### Computed density and volume per atom for crystals of space group P-1

Calculated with HSE06+D3 in VASP, the density and volume per atom of 16 crystals of space group P-1 are collected in the table below. Mean atomic masses in the table follow directly from the formulas and are not results of the calculations.

```
crystal          mean atomic mass (u)  density (g/cm³)  volume per atom (Å³)
Sb2Te2Se                        115.5            6.284                  30.5
Sb6Te3Se4S2                      99.6            5.754                  28.7
BiSbS4                           76.5            5.243                  24.2
ZrHfTi2S8                        51.8            4.070                  21.1
GaHgCl4                          68.7            3.880                  29.4
HgH4C3NCl2                       29.6            3.415                  14.4
PbH22C16Br6N2F2                  19.7            2.558                  12.8
TeH5C9ClO                        17.2            2.277                  12.5
H5SeC9ClO                        14.3            2.014                  11.8
H2C10SO2F4                       13.8            1.894                  12.1
PH2C8SF3                         14.5            1.887                  12.8
H2C9S2N2Cl2                      16.1            1.877                  14.2
TeH27C17                          8.0            1.532                   8.6
H5C5N3O                           8.8            1.529                   9.5
H15C14SO                          7.5            1.305                   9.5
H12C11S                           7.3            1.302                   9.4
```

At 30.5 Å³, the volume per atom of Sb2Te2Se is the largest in the set. That of TeH27C17, 8.6 Å³, is the smallest. Crystals with a larger volume per atom mostly have a higher mean atomic mass as well. With a volume per atom of 12.8 Å³, PH2C8SF3 exceeds TeH5C9ClO (12.5 Å³) in this respect, yet the mean atomic mass of PH2C8SF3, 14.5 u, is lower than that of TeH5C9ClO, 17.2 u. Of the entries, 11 contain carbon, and their mean volume per atom is 11.6 Å³, compared with 26.8 Å³ for the remaining crystals.